**Computed formation energy, density, mean nearest-neighbour distance and minimum direct gap for crystals of three elements**

The following table gives formation energy, density, mean nearest-neighbour distance and minimum direct gap for 13 crystals of three elements. The values were obtained from LDA calculations performed with SIESTA.

\begin{tabular}{lrrrrr}
\hline
crystal & structure & formation energy (eV/atom) & density (g/cm³) & mean nearest-neighbour distance (Å) & minimum direct gap (eV) \\
\hline
W4Se5S3 & P3m1 & -0.79 & 9.17 & 2.4758 & 1.16 \\
Mg6SeS5 & P3m1 & -1.50 & 2.32 & 2.4482 & 2.73 \\
MgAl2O4 & Imma & -3.38 & 3.71 & 1.8314 & 4.92 \\
Mg6SeS5 & P-62m & -1.62 & 3.01 & 2.5723 & 3.02 \\
ZnSnN2 & Pna2\_1 & -0.43 & 6.68 & 2.0260 & 0.39 \\
Ga2SeS & R3m & -0.69 & 4.75 & 2.3878 & 1.10 \\
NaMgF3 & cubic perovskite & -3.61 & 3.04 & 2.0836 & 6.51 \\
CaMoO4 & I4\_1/a & -3.04 & 4.56 & 1.8809 & 3.17 \\
ScNbO4 & Cmmm & -3.57 & 4.85 & 1.9834 & 2.10 \\
GaInO3 & R32 & -2.03 & 7.01 & 2.0194 & 1.87 \\
CdSnO2 & I4mm & -1.41 & 6.16 & 2.1652 & 0.85 \\
CdSnO2 & P2\_1/m & -1.30 & 6.62 & 2.1246 & 1.08 \\
AlIn2N3 & P-3m1 & -0.61 & 7.52 & 2.1907 & 1.42 \\
\hline
\end{tabular}

Minimum direct gap and formation energy broadly run against each other in this set, with a larger minimum direct gap usually matched by a lower formation energy. AlIn2N3 and CdSnO2 (I4mm) run against this tendency. The minimum direct gap of AlIn2N3 is larger (1.42 eV against 0.85 eV), yet its formation energy is higher (-0.61 eV/atom against -1.41 eV/atom).

Among the crystals listed, ZnSnN2 has the highest formation energy (-0.43 eV/atom) and NaMgF3 the lowest (-3.61 eV/atom). A mean formation energy of -2.46 eV/atom is found for the 6 entries that contain oxygen, as against -1.32 eV/atom for the others. Volumes calculated with LDA tend to be somewhat smaller than measured values, so the resulting densities are slightly high.